## Table of net spin moments per atom for crystals of space group F-43m

The net spin moments per atom in this table belong to 9 crystals of space group F-43m and result from calculations with WC in Quantum ESPRESSO 7.5. The crystal structures were relaxed with PBE before these calculations. The column with the mean atomic mass follows from the formula and does not depend on the calculations.

```
crystal	mean atomic mass (u)	net moment per atom (μB)
CdFe5O8	37.12	1.000
ZnFe5O8	33.76	1.000
Fe5NiO8	33.28	0.753
MnFe5O8	33.01	0.643
SrLiTiH6	16.50	0.111
BaLiTiH6	22.02	0.111
CaLiTiH6	11.21	0.111
Al4CdCuO8	29.42	0.071
LiTiPbH6	29.78	0.051
```

The mean net spin moment per atom is 0.849 μB for the 4 crystals that contain iron and 0.091 μB for the rest. As the mean atomic mass rises, the net spin moment per atom tends to rise too. LiTiPbH6 and SrLiTiH6 go against the tendency. The mean atomic mass of LiTiPbH6 is higher (29.78 u, compared with 16.50 u), and still its net spin moment per atom is smaller: 0.051 μB compared with 0.111 μB. Al4CdCuO8 and CaLiTiH6 also break the trend: Al4CdCuO8 has the higher mean atomic mass (29.42 u against 11.21 u), yet its net spin moment per atom is smaller (0.071 μB against 0.111 μB).